The shear modulus and minimum optical phonon frequency given here for 9 crystals of three elements are calculated values (PBEsol, VASP).

<table>
<tr><th>crystal</th><th>shear modulus (GPa)</th><th>min. optical phonon at Γ (cm⁻¹)</th></tr>
<tr><td>HfMoSi (Ima2)</td><td>109.6</td><td>122.91</td></tr>
<tr><td>KTaO2 (P6_3/mmc)</td><td>102.5</td><td>54.90</td></tr>
<tr><td>Ti2Al5Mo (P4/mmm)</td><td>67.6</td><td>140.74</td></tr>
<tr><td>Y3AlC (Pm-3m)</td><td>65.6</td><td>101.33</td></tr>
<tr><td>In3As2N (I-4m2)</td><td>27.8</td><td>39.33</td></tr>
<tr><td>Mg2CdS3 (I-4m2)</td><td>17.8</td><td>67.50</td></tr>
<tr><td>Na2AgSn (F-43m)</td><td>16.2</td><td>80.30</td></tr>
<tr><td>LuAlP2 (P3m1)</td><td>11.2</td><td>53.46</td></tr>
<tr><td>CaSO4 (F-43m)</td><td>5.4</td><td>-32.08</td></tr>
</table>

The highest minimum optical phonon frequency in the table is found for Ti2Al5Mo, with 140.74 cm⁻¹. The lowest minimum optical phonon frequency is that of CaSO4, with -32.08 cm⁻¹. A higher minimum optical phonon frequency is mostly accompanied by a higher shear modulus in this table. Compared with KTaO2, Y3AlC has a higher minimum optical phonon frequency (101.33 cm⁻¹ against 54.90 cm⁻¹) and nevertheless a lower shear modulus (65.6 GPa against 102.5 GPa). Likewise, the minimum optical phonon frequency of Na2AgSn (80.30 cm⁻¹) is higher than that of In3As2N (39.33 cm⁻¹), while the shear modulus of Na2AgSn (16.2 GPa) is lower than that of In3As2N (27.8 GPa). Frequencies are reported such that imaginary values carry a negative sign. Any negative entry therefore implies that the corresponding structure is unstable as given.